We calculated the maximum atomic spin moment and maximum gap near the Fermi level of 7 point defects in crystals that contain cadmium with B3LYP in VASP and give the results in the table. Before these calculations, the structures had been relaxed with PBEsol.

```
crystal     crystal structure                                                              defect  max. spin moment of an atom (μB)  max. gap near the Fermi level (eV)
HgCdTe2                   R3m                                        Hg vacancy, cell of 27 atoms                             0.153                               0.436
CdHgS2                   P3m1                                           P-doped, cell of 36 atoms                             0.122                               0.607
ZnIn4CdO8               F-43m                                                             12.5% N                             0.507                               1.149
CsGdCdTe3                Cmcm                                          Sb-doped, cell of 36 atoms                             6.862                               1.253
Be4CdSe2S3                R3m                    Be-on-S antisite (site 1 of 3), cell of 40 atoms                             0.433                               1.336
Cd2TeS                   P3m1  Mn-doped, +3% biaxial strain in the (0001) plane, cell of 36 atoms                             4.434                               1.472
MgCdSeS                  P3m1                                          Sb-doped, cell of 36 atoms                             0.029                               1.769
```

Of the crystals in the table, Sb-doped CsGdCdTe3 has the largest maximum atomic spin moment, 6.862 μB, and Sb-doped MgCdSeS the smallest, 0.029 μB. Sorted by maximum gap near the Fermi level, the crystals show no clear pattern in their maximum atomic spin moments. Split by whether they contain tellurium, the crystals give mean maximum atomic spin moments of 3.816 μB (the 3 that do) and 0.273 μB (the rest).